Here I have collected elastic constant C12, elastic constant C11, mean nearest-neighbour distance and elastic constant C44 for 8 crystals of two elements. All values were calculated with SevenNet-0, using SevenNet.

| crystal | C12 (GPa) | C11 (GPa) | mean nearest-neighbour distance (Å) | C44 (GPa) |
|---|---|---|---|---|
| MoB3 (R-3m) | 233.4 | 465.88 | 1.8848 | 103.96 |
| Ni3B (R-3c) | 164.3 | 235.73 | 1.9203 | 44.84 |
| CuPd (CsCl type) | 159.2 | 156.88 | 2.6116 | 77.89 |
| MnIr (P4/mmm) | 68.2 | 388.42 | 2.6288 | 98.24 |
| Ni3Sn (Cu3Au type) | 145.2 | 226.62 | 2.6358 | 63.59 |
| ScCu (CsCl type) | 84.4 | 119.76 | 2.8190 | 23.06 |
| NaAs2 (cubic Laves) | 47.7 | 36.24 | 3.0483 | 0.57 |
| Sn3Sb (I-42d) | 35.9 | 57.95 | 3.0802 | 2.14 |

The mean nearest-neighbour distance is largest for Sn3Sb, with 3.0802 Å, and smallest for MoB3, with 1.8848 Å. On the whole, the mean nearest-neighbour distance falls as the elastic constant C12 rises: where the elastic constant C12 is higher, the mean nearest-neighbour distance is mostly smaller. Ni3Sn and MnIr go against this tendency. Ni3Sn has the higher elastic constant C12 (145.2 GPa against 68.2 GPa), yet its mean nearest-neighbour distance is larger (2.6358 Å against 2.6288 Å).